We use GPAW 26.7.0 to calculate, with HSE06@PBE, the ionisation energy and electron affinity of 15 sheets that contain sulfur. The table collects the results. All structures here are relaxed beforehand with r2SCAN+D3(BJ).

| crystal | form | ionisation energy (eV) | electron affinity (eV) |
|---|---|---|---|
| W2SeS3 | 2 layers | 5.098 | 3.3 |
| Sb2S2O | 2 layers | 5.762 | 3.4 |
| Sb2S3 | 2 layers | 5.836 | 3.9 |
| WS2 | single layer | 5.904 | 3.5 |
| WMoS4 | single layer | 6.006 | 3.7 |
| GaIn3Se3S | 2 layers | 6.122 | 4.3 |
| HfSeS | 3 layers | 6.229 | 4.8 |
| ZrHf3Se3S5 | single layer | 6.390 | 4.8 |
| GeSnS4 | single layer | 6.494 | 4.1 |
| InS | 2 layers | 6.587 | 4.4 |
| SnSeS | single layer | 6.647 | 5.0 |
| HfPtS4 | 2 layers | 6.657 | 5.0 |
| PtSnS4 | single layer | 6.699 | 4.6 |
| ZrS2 | 3 layers | 6.979 | 4.9 |
| ZrSn3S8 | 2 layers | 7.255 | 5.5 |

The ionisation energy ranges from 5.098 eV for W2SeS3 to 7.255 eV for ZrSn3S8. On the whole, the crystals with the larger electron affinity also have the higher ionisation energy. The tendency fails for HfSeS against InS: the electron affinity of HfSeS is larger (4.8 eV versus 4.4 eV), and still its ionisation energy is lower (6.229 eV versus 6.587 eV). Another exception appears when we compare SnSeS with PtSnS4. Although SnSeS shows the larger electron affinity (5.0 eV against 4.6 eV for PtSnS4), its ionisation energy is lower, with 6.647 eV against 6.699 eV. Splitting the table, we find a mean ionisation energy of 5.669 eV among the 3 crystals that contain tungsten and 6.471 eV among the remaining ones.